Here we look at 20 crystals of space group Cm. For each one, the table gives the band gap, mean nearest-neighbour distance and formation energy, calculated with LDA using VASP.

```
crystal      band gap (eV)  mean nearest-neighbour distance (Å)  formation energy (eV/atom)
Ti3WO8                0.00                               1.9108                     -3.1317
Ga6SbN5               0.00                               1.9585                     -0.4429
SiSn                  0.00                               2.4751                      0.1274
SiGe2Sn               0.00                               2.4411                      0.0497
ZrHf2TiN4             0.00                               2.1820                     -2.1789
Ga5SbTe5Se4           0.00                               2.5575                     -0.2550
HfTi7Si8              0.00                               2.4591                     -0.8529
AlIn5Sb5P             0.00                               2.6659                     -0.0892
TaNb5P6               0.00                               2.5073                     -1.0997
MoSiGe                0.00                               2.5892                     -0.3925
TaNbWAsP2             0.00                               2.4935                     -0.7374
Re2SeS3               0.00                               2.3953                     -0.4646
ZrHf2TeSeS4           0.16                               2.5583                     -1.4808
Ge2Bi2Te5             0.23                               2.8715                     -0.0914
Cd6Te3SeS2            0.39                               2.5941                     -0.4688
Y3Ga2In3N8            1.07                               2.2259                     -0.8275
NaLaZr2O6             3.29                               2.1099                     -3.5349
AlGaO3                3.42                               1.8135                     -2.8325
Sc2TiSiO7             4.13                               1.7668                     -3.6068
Sc2SiGeO7             4.52                               1.7429                     -3.2380
```

Crystals with a higher formation energy mostly have a larger mean nearest-neighbour distance as well. Ga6SbN5 and ZrHf2TeSeS4 go against this. With -0.4429 eV/atom, Ga6SbN5 has the higher formation energy (for ZrHf2TeSeS4 it is -1.4808 eV/atom), but the mean nearest-neighbour distance of Ga6SbN5, 1.9585 Å, is smaller than that of ZrHf2TeSeS4, 2.5583 Å. The mean nearest-neighbour distance runs from 1.7429 Å for Sc2SiGeO7 up to 2.8715 Å for Ge2Bi2Te5.